The following table holds density and mean nearest-neighbour distance of 8 crystals of space group Cm, as computed with SevenNet-l3i5+D3(BJ) in SevenNet.

```
crystal	density (g/cm³)	mean nearest-neighbour distance (Å)
MgZn4CdTe6	5.33	2.67
SnSeS	5.20	2.63
WSeS	8.78	2.45
GaIn2Se2S	4.97	2.52
GaIn5Se4S2	5.10	2.56
BiSb3Te6	6.96	3.03
Al3InSbAs3	4.36	2.51
W4Se7S	9.43	2.50
```

For the density, W4Se7S leads the table with 9.43 g/cm³, and Al3InSbAs3 comes last with 4.36 g/cm³. In this table the mean nearest-neighbour distance and the density show no clear relation.